RPBE calculations in SIESTA 5.4.2 gave the formation energy, volume per atom and band gap listed here for 14 crystals that contain oxygen.

| crystal | formation energy (eV/atom) | volume per atom (Å³) | band gap (eV) |
|---|---|---|---|
| Li2ZnGe2O6 (P2) | −1.646 | 15.279 | 2.6 |
| W2MoO9 (P4/mmm) | −2.040 | 14.166 | 0.0 |
| HfSnO4 (P-4m2) | −2.292 | 12.121 | 1.5 |
| Hf2SnO6 (C222) | −2.513 | 25.063 | 3.5 |
| TaVO5 (Pmn2_1) | −2.539 | 13.644 | 1.7 |
| Ta2O5 (I4/mmm) | −2.667 | 19.355 | 1.6 |
| Al2O3 (R-3c) | −2.819 | 8.869 | 5.7 |
| Sc3InO6 (R3) | −2.896 | 12.599 | 3.7 |
| ScAlO3 (R3c) | −3.105 | 10.197 | 4.6 |
| ScTaO4 (P2/c) | −3.109 | 12.149 | 4.0 |
| Sc3AlO6 (R3) | −3.227 | 11.266 | 4.3 |
| Zr3Hf2O10 (R-3m) | −3.244 | 11.341 | 3.3 |
| ZrHfO4 (P-4m2) | −3.315 | 11.768 | 4.2 |
| LaSc3O6 (R3) | −3.374 | 13.298 | 4.2 |

The formation energy ranged from −3.374 eV/atom for LaSc3O6 to −1.646 eV/atom for Li2ZnGe2O6. A tendency showed between band gap and formation energy: as one rose, the other mostly fell. Al2O3 and Zr3Hf2O10 did not fit the tendency. Al2O3 had the larger band gap, 5.7 eV against 3.3 eV, and still the higher formation energy, −2.819 eV/atom against −3.244 eV/atom. The 5 crystals that contain scandium had a mean formation energy of −3.142 eV/atom, the others one of −2.564 eV/atom. Measured volumes are usually slightly smaller than those from RPBE, so the calculated densities are slightly too low.